### Table of longitudinal speed of sound, transverse speed of sound and formation energy for crystals that contain arsenic

I calculated the longitudinal speed of sound, transverse speed of sound and formation energy of 12 crystals that contain arsenic with PET-MAD-S 1.6+D3(BJ), using UPET 0.3.1, and the values are collected in the table below.

```
crystal        structure  longitudinal speed of sound (km/s)  transverse speed of sound (km/s)  formation energy (eV/atom)
InAsS4               I-4                                3.40                              1.89                     −0.4026
In4SbAs3            Amm2                                3.82                              1.97                     −0.3069
InAs            wurtzite                                4.07                              2.16                     −0.3615
In3As2P            I-4m2                                4.20                              2.18                     −0.3615
In4AsP3               Pm                                4.54                              2.39                     −0.3531
Ga6Cu2AsP3Te4       Fmm2                                4.54                              2.57                     −0.3859
AlGa4Sb3AsP           Cm                                4.60                              2.65                     −0.2960
Al2Ga2InAs5          R3m                                4.87                              2.76                     −0.4721
Li6SbAs           P4/nmm                                5.00                              3.16                     −0.7961
AlGa2As3          Cmc2_1                                5.06                              2.89                     −0.4800
Li2Zn2AsP          P-4m2                                5.58                              3.50                     −0.6663
Al5As3P2            Imm2                                6.37                              3.65                     −0.6409
```

I see a general trend: a higher transverse speed of sound usually comes with a lower formation energy. AlGa4Sb3AsP and InAsS4 don't fit the trend. Although AlGa4Sb3AsP has the higher transverse speed of sound (2.65 km/s versus 1.89 km/s), its formation energy is higher: −0.2960 eV/atom against −0.4026 eV/atom.

Calculations of this kind do not tell us whether all of these crystals can actually be made, and some of them exist only on paper.